### Crystals that contain oxygen: net spin moment per atom, volume per atom and density

Below are 8 crystals that contain oxygen. For each, the table gives net spin moment per atom, volume per atom and density as calculated with TPSS in VASP.

```
crystal                    net moment per atom (μB)  volume per atom (Å³)  density (g/cm³)
VSi2BiO8 (I-4m2)                              0.076                 11.13              5.5
TaRuPb2O6 (P4/mmm)                            0.102                 12.96             10.1
HfTiTaNbO8 (Cmm2)                             0.167                 11.93              7.3
Ba2AlOsO6 (Fm-3m)                             0.299                 12.48              7.8
SrRuO3 (cubic perovskite)                     0.405                 12.46              6.3
Ba2NbFeO6 (P4/mmm)                            0.414                 13.58              6.4
PrO (rock salt)                               1.160                 15.67              8.3
MnO (wurtzite)                                2.500                 13.61              4.3
```

A larger net spin moment per atom mostly goes with a larger volume per atom in this table. SrRuO3 goes against this: its net spin moment per atom is larger than that of TaRuPb2O6 (0.405 μB against 0.102 μB), yet its volume per atom is smaller (12.46 Å³ against 12.96 Å³). For net spin moment per atom, the top value is 2.500 μB, for MnO. The bottom value is 0.076 μB, for VSi2BiO8. These calculations do not show whether all of these crystals can be made. Some exist only on paper.